**Table of lattice parameter c and maximum zone-centre phonon frequency without LO shift for crystals of space group Amm2 that contain fluorine**

For 6 crystals of space group Amm2 that contain fluorine we calculated the lattice parameter c and maximum zone-centre phonon frequency without LO shift with PET-MAD-S 1.6+D3(BJ) in UPET, and the results are gathered in the table below.

```
crystal	c (Å)	max. phonon at Γ, no LO shift (cm⁻¹)
MoGeP2F4	6.626	672
NbInF8	5.618	716
ScNbF8	5.458	721
TiMoN2F4	4.981	1101
MoGeN2F4	4.995	1211
MoSiN2F4	4.988	1235
```

Crystals with a higher maximum zone-centre phonon frequency without LO shift mostly have a smaller lattice parameter c, although the trend is not strict. The tendency does not hold for MoGeN2F4 and TiMoN2F4. Although the maximum zone-centre phonon frequency without LO shift of MoGeN2F4 is higher (1211 cm⁻¹ against 1101 cm⁻¹), its lattice parameter c is larger than that of TiMoN2F4 (4.995 Å against 4.981 Å). The largest lattice parameter c in the table belongs to MoGeP2F4 (6.626 Å), and the smallest to TiMoN2F4 (4.981 Å). Averaged over the 3 crystals that contain nitrogen, the lattice parameter c is 4.988 Å, compared with 5.901 Å for the rest.